Calculated Poisson's ratio, longitudinal speed of sound, volume per atom and Debye temperature of crystals of space group P3m1

Each row of the table is one of 15 crystals of space group P3m1. The Poisson's ratio, longitudinal speed of sound, volume per atom and Debye temperature are given for each. The calculations used PET-OMat-S and were run in UPET.

```
crystal,Poisson's ratio,longitudinal speed of sound (km/s),volume per atom (Å³),elastic Debye temperature (K)
Al8P3N5,0.313,8.23,13.8,596.76
TiNbVN3,0.304,8.14,9.9,671.77
NbAlC2,0.303,8.10,12.3,616.47
Si5Sn,0.235,6.57,22.7,451.23
Si4GeSn,0.229,5.98,23.3,409.49
Al3SbPN,0.344,5.46,19.4,331.68
MgZn3Cd2O6,0.359,5.32,13.8,348.11
CdCu3O4,0.465,4.72,12.8,208.30
Mg3TeSeS,0.344,4.48,27.9,240.88
Al3BiSbAs,0.256,4.31,28.9,265.69
Mg4ZnHgAs4,0.339,3.94,21.4,233.60
Cd3SeS2,0.348,3.85,27.4,206.54
CoCuAuSn,0.404,3.47,17.5,181.14
In2NiAgAu,0.396,3.32,19.6,172.23
CdHg4S5,0.356,3.29,26.8,174.06
```

The Poisson's ratio and the Debye temperature tend to move in opposite directions in this table. A crystal with a higher Poisson's ratio will most often have a lower Debye temperature. A few may break the pattern. The trend does not hold for every pair. Compare TiNbVN3 with Si4GeSn. The Poisson's ratio of TiNbVN3 is 0.304, that of Si4GeSn is 0.229. But the Debye temperature of TiNbVN3 is higher, at 671.77 K against 409.49 K.

Look also at MgZn3Cd2O6 and Mg4ZnHgAs4. Here MgZn3Cd2O6 has the higher Poisson's ratio of the two, with 0.359 against 0.339. Still, its Debye temperature of 348.11 K is higher than the 233.60 K found for Mg4ZnHgAs4. The mean Poisson's ratio is 0.382 for the 4 crystals that contain cadmium. It is 0.315 for the others in the table. Which crystal has the highest Poisson's ratio? It is CdCu3O4, at 0.465. The lowest belongs to Si4GeSn, at 0.229.

A word of caution. These calculations do not show whether a crystal can be made. Some of the crystals here exist only on paper.